Maximum shift of a host atom, maximum gap near the Fermi level, defect formation energy and outward shift of the neighbours of point defects in crystals that contain germanium

Below, 8 point defects in crystals that contain germanium are listed together with their maximum shift of a host atom, maximum gap near the Fermi level, defect formation energy and outward shift of the neighbours. All values were computed in GPAW 26.7.0 with PBE.

| crystal | crystal structure | defect | max. shift of a host atom (Å) | max. gap near the Fermi level (eV) | defect formation energy (eV) | mean outward shift of neighbours (Å) |
|---|---|---|---|---|---|---|
| SiGe4 | C2/m | Si-on-Ge antisite (site 3 of 4), cell of 30 atoms | 0.047 | 0.30 | 0.1 | 0.0 |
| SiGe | Imm2 | Ge-on-Si antisite, −1.2% biaxial strain in the (110) plane, cell of 32 atoms | 0.044 | 0.45 | -0.1 | 0.0 |
| GeSiC2 | P-4m2 | Si-on-C antisite, cell of 32 atoms | 0.254 | 0.85 | 3.0 | 0.2 |
| Si4GeC5 | I-4m2 | Si-on-Ge antisite, cell of 50 atoms | 0.075 | 1.41 | -1.3 | -0.1 |
| SiGeSnN4 | Pm | Sn-on-Ge antisite (site 1 of 2), cell of 28 atoms | 0.225 | 1.42 | 1.2 | 0.1 |
| GeS | – | S-on-Ge antisite, sheet, cell of 32 atoms | 0.580 | 1.44 | 2.1 | 0.2 |
| Si2GeN4 | Cc | Ge-on-Si antisite (site 1 of 2), cell of 28 atoms | 0.103 | 3.02 | 2.2 | 0.1 |
| KAgGeF6 | F-43m | Ge vacancy, cell of 35 atoms | 0.503 | 3.13 | 9.3 | 0.5 |

- The maximum shift of a host atom ranges from 0.044 Å for the Ge-on-Si antisite in SiGe to 0.580 Å for the S-on-Ge antisite in GeS.
- Outward shift of the neighbours and maximum shift of a host atom are positively correlated in this set: crystals whose outward shift of the neighbours is larger mostly have a larger maximum shift of a host atom.
- The Ge-on-Si antisite in SiGe and the Si-on-Ge antisite in Si4GeC5 run counter to this tendency. With 0.0 Å, the Ge-on-Si antisite in SiGe has a larger outward shift of the neighbours than the Si-on-Ge antisite in Si4GeC5 with -0.1 Å, but a smaller maximum shift of a host atom: 0.044 Å compared with 0.075 Å.

The pure elements serve as the reference for the exchanged atoms, and all defects are neutral.